### The maximum zone-centre phonon frequency without LO shift, mean nearest-neighbour distance and formation energy of crystals that contain titanium

The table below holds the maximum zone-centre phonon frequency without LO shift, mean nearest-neighbour distance and formation energy of 13 crystals that contain titanium, obtained from MACE-MPA-0 calculations performed in MACE.

| crystal | max. phonon at Γ, no LO shift (cm⁻¹) | mean nearest-neighbour distance (Å) | formation energy (eV/atom) |
|---|---|---|---|
| HfTiNbO6 (Imm2) | 620 | 2.1395 | -3.02 |
| TiIrSi2 (Pmc2_1) | 422 | 2.3887 | -0.53 |
| Ti6CuIr (Pm-3) | 269 | 2.5399 | -0.31 |
| Ti5Nb (Cm) | 203 | 2.7997 | 0.03 |
| HfTi2CN2 (I4mm) | 633 | 2.1000 | -1.56 |
| SrTiAl2O6 (P-3m1) | 894 | 1.9100 | -2.92 |
| Ti2Ta2CN (Pm) | 591 | 2.1250 | -0.87 |
| TiPbN2 (R-3m) | 474 | 2.2708 | -0.41 |
| ZrTiGe2S8 (Immm) | 360 | 2.3880 | -0.63 |
| BaLaTiAlO6 (F-43m) | 736 | 2.1112 | -3.28 |
| Li4TiCO6 (C2) | 1404 | 1.6728 | -2.31 |
| Ti2V3MoN6 (P3m1) | 548 | 2.0805 | -1.13 |
| SrTiSnPbSe6 (F-43m) | 224 | 2.7580 | -0.63 |

- Crystals with a higher formation energy tend to have a lower maximum zone-centre phonon frequency without LO shift.
- TiPbN2 departs from this trend: its formation energy of -0.41 eV/atom exceeds the -0.63 eV/atom of SrTiSnPbSe6, yet its maximum zone-centre phonon frequency without LO shift of 474 cm⁻¹ is higher than the 224 cm⁻¹ of SrTiSnPbSe6.
- The comparison of Li4TiCO6 with HfTiNbO6 shows the same kind of deviation, as Li4TiCO6 has a higher formation energy, -2.31 eV/atom compared with -3.02 eV/atom, and nevertheless a higher maximum zone-centre phonon frequency without LO shift, 1404 cm⁻¹ compared with 620 cm⁻¹.
- The highest formation energy belongs to Ti5Nb (0.03 eV/atom), the lowest to BaLaTiAlO6 (-3.28 eV/atom).
- A mean formation energy of -2.88 eV/atom is found for the 4 crystals that contain oxygen, against -0.67 eV/atom for all others.